For 13 crystals with the rock-salt structure I calculated minimum direct gaps with HSE06@PBE. The runs were done in GPAW, and the results are in the table. Before these calculations, all crystal structures were relaxed with PBEsol. Note on the mass column: it is determined by the formula and involves no calculation.

\begin{tabular}{lrr}
\hline
crystal & mean atomic mass (u) & minimum direct gap (eV) \\
\hline
TlBr & 142.1 & 2.5 \\
TlCl & 119.9 & 2.9 \\
TlF & 111.7 & 2.9 \\
CaTe & 83.8 & 3.6 \\
RbH & 43.2 & 3.8 \\
ZnO & 40.7 & 3.8 \\
CaS & 36.1 & 4.4 \\
AgCl & 71.7 & 4.7 \\
RbI & 106.2 & 4.8 \\
SrO & 51.8 & 5.1 \\
NaH & 12.0 & 5.8 \\
NaCl & 29.2 & 6.5 \\
AlN & 20.5 & 7.1 \\
\hline
\end{tabular}

Sorting by minimum direct gap roughly reverses the order by mean atomic mass, with a larger minimum direct gap usually meaning a lower mean atomic mass. RbI and RbH do not fit the tendency. The minimum direct gap of RbI is larger (4.8 eV against 3.8 eV), while its mean atomic mass is higher (106.2 u against 43.2 u). A further exception is SrO against CaS. SrO has 5.1 eV for minimum direct gap and CaS has 4.4 eV, so SrO has the larger minimum direct gap, while the mean atomic mass of SrO (51.8 u) is higher than that of CaS (36.1 u). For the 3 entries that contain thallium, the average minimum direct gap comes to 2.8 eV, and for the remainder to 5.0 eV. The minimum direct gap of AlN is the largest in the set (7.1 eV), and that of TlBr is the smallest (2.5 eV).